Here are 19 crystals of space group P6_3/mmc, each with its elastic constant C11 and elastic constant C13 as calculated using PET-OMat-S in UPET.

```
crystal  C11 (GPa)  C13 (GPa)
NaLiS2        22.6        3.5
Na2SnPb       37.0        9.4
AlInTe3       47.4       26.9
LiErTa        86.2       46.7
AlAuS2        97.9       49.5
CuAgN        120.9       69.3
Li2AgP       123.9        8.6
ZrCuPb       156.5       69.4
HfNb2C       169.6       91.0
MnPtGe       202.0       69.0
Ga2CS        223.1       45.5
LuIn3C3      224.5       52.9
GaInO3       256.0      116.8
V2AlN        287.1      122.0
NaNbO2       343.3       23.7
Ta3C2        376.1      187.0
Ir5B4        420.5      236.7
WMo2N3       555.3      217.3
WN           636.7      201.7
```

A higher elastic constant C13 tends to go with a higher elastic constant C11 in this table. One pair that breaks the pattern is CuAgN and NaNbO2. Although CuAgN has a higher elastic constant C13 (69.3 GPa, compared with 23.7 GPa for NaNbO2), its elastic constant C11 is lower (120.9 GPa, compared with 343.3 GPa).